### Films that contain gallium with their calculated ionisation energy, band gap and electron affinity

This table gives calculated ionisation energy, band gap and electron affinity for 17 films that contain gallium. The method is HSE06, and the calculations were done in VASP. The structures come from an earlier relaxation with PBE.

```
crystal              crystal structure                    film  ionisation energy (eV)  band gap (eV)  electron affinity (eV)
Ga2In2SbAsN2(11-20)                  –  7 Å, Sb at the surface                    4.78            0.5                     4.3
AlGaPN(11-20)                     P3m1                  10.6 Å                    5.51            1.2                     4.3
GaInP2(11-20)                     P3m1                   6.1 Å                    5.95            1.8                     4.2
Al4GaP5(100)                     I-4m2                   7.8 Å                    6.19            2.2                     4.0
GaIn2As3(11-20)                   P3m1                   8.6 Å                    5.35            1.5                     3.9
GaP(110)                   zinc blende                   7.8 Å                    5.83            2.0                     3.9
Ga3Sb2P(100)                     I-4m2                   4.2 Å                    5.14            1.3                     3.8
Ga3SbP2(010)                      Imm2                  18.2 Å                    4.93            1.2                     3.8
Ga3SbAs2(100)                    I-4m2                   8.4 Å                    5.09            1.3                     3.7
Ga3As2P(010)                      Imm2                  12.0 Å                    5.43            1.7                     3.7
GaInSb2(11-20)                    P3m1                   9.1 Å                    5.13            1.5                     3.7
Ga2In2AsP3(11-20)                  R3m                   8.2 Å                    5.61            2.0                     3.6
AlGaInAs3(100)                    Imm2                   4.2 Å                    5.61            2.2                     3.5
GaCuSe2(110)                     I-42d                   4.0 Å                    6.23            2.8                     3.4
ScGaN2(11-20)                     P3m1                   5.1 Å                    5.05            2.5                     2.5
CsGaS2(001)                       C2/c                   8.3 Å                    5.94            3.6                     2.3
ScAlGaN3(010)                     Imm2                   8.8 Å                    5.11            3.2                     1.9
```

In most pairs of crystals, the one with the larger band gap has the smaller electron affinity. Not every crystal fits. Al4GaP5(100) has the larger band gap (2.2 eV, against 1.3 eV for Ga3SbAs2(100)) but the larger electron affinity (4.0 eV, against 3.7 eV).